Calculated maximum zone-centre phonon frequency without LO shift, density, lattice parameter a and minimum optical phonon frequency for crystals with the cubic Laves structure

Below are the maximum zone-centre phonon frequency without LO shift, density, lattice parameter a and minimum optical phonon frequency of 8 crystals with the cubic Laves structure. The calculations used PBE as implemented in SIESTA.

```json
[
  {"crystal": "SrPd2", "max. phonon at Γ, no LO shift (cm⁻¹)": 210.12, "density (g/cm³)": 8.04, "a (Å)": 7.92, "min. optical phonon at Γ (cm⁻¹)": 80.0},
  {"crystal": "YIr2", "max. phonon at Γ, no LO shift (cm⁻¹)": 221.45, "density (g/cm³)": 14.46, "a (Å)": 7.58, "min. optical phonon at Γ (cm⁻¹)": 56.2},
  {"crystal": "NaPt2", "max. phonon at Γ, no LO shift (cm⁻¹)": 241.42, "density (g/cm³)": 12.62, "a (Å)": 7.58, "min. optical phonon at Γ (cm⁻¹)": 63.5},
  {"crystal": "LiAg2", "max. phonon at Γ, no LO shift (cm⁻¹)": 250.52, "density (g/cm³)": 6.15, "a (Å)": 7.84, "min. optical phonon at Γ (cm⁻¹)": 30.3},
  {"crystal": "Cu2Au", "max. phonon at Γ, no LO shift (cm⁻¹)": 336.10, "density (g/cm³)": 12.91, "a (Å)": 6.93, "min. optical phonon at Γ (cm⁻¹)": 69.9},
  {"crystal": "YAl2", "max. phonon at Γ, no LO shift (cm⁻¹)": 390.63, "density (g/cm³)": 3.90, "a (Å)": 7.87, "min. optical phonon at Γ (cm⁻¹)": 156.5},
  {"crystal": "MgAl2", "max. phonon at Γ, no LO shift (cm⁻¹)": 434.33, "density (g/cm³)": 2.29, "a (Å)": 7.69, "min. optical phonon at Γ (cm⁻¹)": 111.9},
  {"crystal": "ScAl2", "max. phonon at Γ, no LO shift (cm⁻¹)": 473.41, "density (g/cm³)": 3.00, "a (Å)": 7.59, "min. optical phonon at Γ (cm⁻¹)": 159.2}
]
```

ScAl2 has the highest maximum zone-centre phonon frequency without LO shift in the table, 473.41 cm⁻¹, and SrPd2 has the lowest maximum zone-centre phonon frequency without LO shift, 210.12 cm⁻¹. There is a tendency for the density to be lower when the maximum zone-centre phonon frequency without LO shift is higher. The tendency does not hold for Cu2Au and SrPd2. Although Cu2Au has a higher maximum zone-centre phonon frequency without LO shift (336.10 cm⁻¹ against 210.12 cm⁻¹), its density of 12.91 g/cm³ is higher than the 8.04 g/cm³ of SrPd2.